Work function and density of states near the Fermi level of films with (0001) faces

For 7 films with (0001) faces, work function and density of states near the Fermi level were calculated with PW91, using PySCF. The results are collected below. The calculations start from structures that had already been relaxed with PBEsol.

| crystal | crystal structure | film | work function (eV) | DOS within 0.2 eV of the Fermi level (states/eV per atom) |
|---|---|---|---|---|
| Mn3Ir(0001) | – | 8 Å, Mn at the surface | 4.95 | 1.2 |
| Mo3Sn(0001) | P6_3/mmc | 4.7 Å | 4.89 | 0.8 |
| Mn3Al3Ir2(0001) | – | 8 Å, Al at the surface | 4.82 | 0.9 |
| Ge(0001) | hcp | 10.0 Å | 4.56 | 0.5 |
| Ag(0001) | P6_3/mmc | 11.8 Å | 4.55 | 0.3 |
| SnPb3(0001) | P6_3/mmc | 11.3 Å | 3.93 | 0.5 |
| Pt2Sn3(0001) | P6_3/mmc | 13.0 Å | 3.85 | 0.4 |

Most crystals with a larger work function also have a higher density of states near the Fermi level, with some exceptions. Compare Mo3Sn(0001) and Mn3Al3Ir2(0001). With 4.89 eV, the work function of Mo3Sn(0001) is larger than the 4.82 eV of Mn3Al3Ir2(0001), yet its density of states near the Fermi level, 0.8 states/eV per atom, is lower than 0.9 states/eV per atom.